The change in volume per atom, distance to the site's neighbours and maximum gap near the Fermi level shown below for 7 gallium-doped crystals were calculated with HISS, with every run done in the unnamed code.

| crystal | crystal structure | defect | change in volume (%) | mean distance to neighbours (Å) | max. gap near the Fermi level (eV) |
|---|---|---|---|---|---|
| CdSiSnO5 | C2/c | Ga-doped, cell of 32 atoms | 1.82 | 1.815 | 2.8 |
| Y2Si2O7 | P2_1/m | Ga-doped, cell of 44 atoms | 1.73 | 1.796 | 5.3 |
| Mg2SiO4 | P-3m1 | Ga-doped, cell of 42 atoms | 1.26 | 1.827 | 6.2 |
| YAlO3 | Pnma | Ga-doped, cell of 40 atoms | 1.01 | 1.955 | 8.4 |
| ZnAl2O4 | spinel | Ga-doped, cell of 56 atoms | 0.58 | 1.964 | 7.1 |
| Al2Ru | Fddd | Ga-doped, cell of 48 atoms | 0.03 | 2.630 | 0.8 |
| In2Si2O7 | C2/m | Ga-doped, cell of 44 atoms | -1.89 | 2.011 | 6.0 |

The maximum gap near the Fermi level and the change in volume per atom appear to vary independently here. Ga-doped Al2Ru and Ga-doped YAlO3 mark the lower and upper limits of the maximum gap near the Fermi level, with 0.8 eV and 8.4 eV respectively.